# Computed density and Young's modulus, crystals of space group P31m

Here we list 15 crystals of space group P31m together with their density and Young's modulus. The values are results of PET-MAD-S 1.6 calculations that we run in UPET.

<table>
<tr><th>crystal</th><th>density (g/cm³)</th><th>Young's modulus (GPa)</th></tr>
<tr><td>Al5GaN6</td><td>3.8</td><td>306</td></tr>
<tr><td>Al9GaIn2N12</td><td>4.3</td><td>268</td></tr>
<tr><td>GaIn2B3P3N3</td><td>4.9</td><td>191</td></tr>
<tr><td>Al2Ga3InP3N3</td><td>4.5</td><td>160</td></tr>
<tr><td>TaNb2V3N6</td><td>7.1</td><td>123</td></tr>
<tr><td>Al5GaP6</td><td>2.6</td><td>121</td></tr>
<tr><td>Al6SbAs3P2</td><td>3.4</td><td>100</td></tr>
<tr><td>AlGa5As6</td><td>5.0</td><td>100</td></tr>
<tr><td>Al5GaAs6</td><td>3.9</td><td>100</td></tr>
<tr><td>Al6Sb2As3P</td><td>3.7</td><td>91</td></tr>
<tr><td>Al6Sb3As2P</td><td>3.8</td><td>83</td></tr>
<tr><td>Al5GaSb6</td><td>4.4</td><td>71</td></tr>
<tr><td>Mg3Zn6Cd3Se11S</td><td>4.7</td><td>56</td></tr>
<tr><td>Mg6SeS5</td><td>2.3</td><td>52</td></tr>
<tr><td>Mg3Cd3TeSe2S3</td><td>4.1</td><td>47</td></tr>
</table>

The density ranges from 2.3 g/cm³ for Mg6SeS5 to 7.1 g/cm³ for TaNb2V3N6. The density does not follow the Young's modulus in any clear way here. Averaging the density gives 4.9 g/cm³ over the 5 crystals that contain nitrogen and 3.8 g/cm³ over the others.